**Crystals of two elements and their calculated volume per atom and density**

Using VASP with BLYP+D3(BJ), we computed the volume per atom and density of 8 crystals of two elements, and the table reports the results. Only the mean atomic mass is not a computed quantity here, as it is determined by the formula.

| crystal | structure | mean atomic mass (u) | volume per atom (Å³) | density (g/cm³) |
|---|---|---|---|---|
| Cu3Au | Cu3Au type | 96.9 | 12.9 | 12.5 |
| CoPd3 | Cu3Au type | 94.5 | 14.0 | 11.2 |
| PtS2 | CdI2 type | 86.4 | 17.4 | 8.2 |
| ZnSe | P4/nmm | 72.2 | 21.2 | 5.7 |
| CaNi2 | cubic Laves | 52.5 | 14.5 | 6.0 |
| VS2 | CdI2 type | 38.4 | 16.0 | 4.0 |
| Li2Se | antifluorite | 31.0 | 15.7 | 3.3 |
| BN | P6_3/mmc | 12.4 | 8.7 | 2.4 |

The largest volume per atom in the table belongs to ZnSe (21.2 Å³), and the smallest to BN (8.7 Å³). Sorting the crystals by mean atomic mass does not bring any clear order into their volumes per atom.